# Density of states near the Fermi level and surface energy across films with (100) faces that contain lead

The table below lists the density of states near the Fermi level and surface energy of 6 films with (100) faces that contain lead, calculated with PBEsol in Quantum ESPRESSO.

| crystal | crystal structure | film | DOS within 0.2 eV of the Fermi level (states/eV per atom) | surface energy (J/m²) |
|---|---|---|---|---|
| Sc3Pb(100) | I4/mmm | 6.5 Å | 1.755 | 1.2 |
| Sn4Pb(100) | I-4m2 | 7.0 Å | 0.406 | 0.4 |
| RuPbO4(100) | P-42_1m | 7.1 Å | 0.409 | 0.5 |
| PtPb4(100) | P4/nbm | 6.7 Å | 0.351 | 0.4 |
| SnPb(100) | Pmma | 11.9 Å | 0.428 | 0.5 |
| AuRhPb4(100) | I422 | 7.0 Å | 0.523 | 0.5 |

A higher density of states near the Fermi level tends to come with a higher surface energy in this table. The highest density of states near the Fermi level belongs to Sc3Pb(100), and the lowest to PtPb4(100).